Computed net spin moments per atom in crystals that contain oxygen

We calculated the net spin moments per atom of 13 crystals that contain oxygen with PBEsol in Quantum ESPRESSO 7.5 and give the results in the table. The column for mean atomic mass is taken from the formula alone.

| crystal | net moment per atom (μB) | mean atomic mass (u) |
|---|---|---|
| Ir2WMoO8 (P-1) | 0.10 | 66.0 |
| LiNbFeBiO6 (Pm) | 0.50 | 46.1 |
| MnCdO2 (P3m1) | 1.23 | 49.8 |
| VWO4 (Pnc2) | 0.28 | 49.8 |
| Ba2RuBiO6 (Fm-3m) | 0.30 | 68.1 |
| LiFePO4 (I-4) | 0.57 | 22.5 |
| Sr4Fe3WO12 (P4/mmm) | 0.56 | 44.7 |
| Li2FeNiO4 (I-4m2) | 0.46 | 24.1 |
| NbV3O8 (C2/m) | 0.33 | 31.1 |
| NiSO4 (Cmcm) | 0.33 | 25.8 |
| NbFeO4 (P2/c) | 0.83 | 35.5 |
| LaSc2FeO6 (I-42m) | 0.50 | 38.1 |
| Li2CoNiO4 (Imma) | 0.12 | 24.4 |

The net spin moment per atom ranges from 0.10 μB for Ir2WMoO8 up to 1.23 μB for MnCdO2. Knowing the net spin moment per atom of a crystal in this set says little about its mean atomic mass. Compare LiFePO4 and Sr4Fe3WO12. Their net spin moments per atom nearly match (0.57 μB against 0.56 μB), while their mean atomic masses are clearly apart (22.5 u against 44.7 u).